This table covers 7 crystals that contain platinum. For each, the mean nearest-neighbour distance, density of states near the Fermi level and formation energy were computed with LDA. SIESTA 5.4.2 was used.

| crystal | structure | mean nearest-neighbour distance (Å) | DOS within 0.2 eV of the Fermi level (states/eV per atom) | formation energy (eV/atom) |
|---|---|---|---|---|
| PdPtSiGe | Pmn2_1 | 2.4614 | 0.23 | -0.5550 |
| PtSi | NiAs type | 2.5046 | 0.35 | -0.5759 |
| PdPt2RuSi4 | Pm | 2.4056 | 0.29 | -0.7025 |
| NiPt3 | Cu3Au type | 2.6838 | 1.60 | -0.0541 |
| MgPtSb | half-Heusler | 2.7140 | 0.41 | -0.6445 |
| PdPt2IrSi4 | Pm | 2.4059 | 0.22 | -0.7248 |
| InTlPt | half-Heusler | 2.7839 | 0.44 | -0.2200 |

A tendency is seen between formation energy and density of states near the Fermi level. Where the formation energy is higher, the density of states near the Fermi level is mostly higher too. Against this tendency, the density of states near the Fermi level of PdPtSiGe (0.23 states/eV per atom) is lower than that of MgPtSb (0.41 states/eV per atom), although PdPtSiGe has a higher formation energy (-0.5550 eV/atom against -0.6445 eV/atom). Whether each of these crystals can actually be made is not shown by such calculations. Some are known only on paper.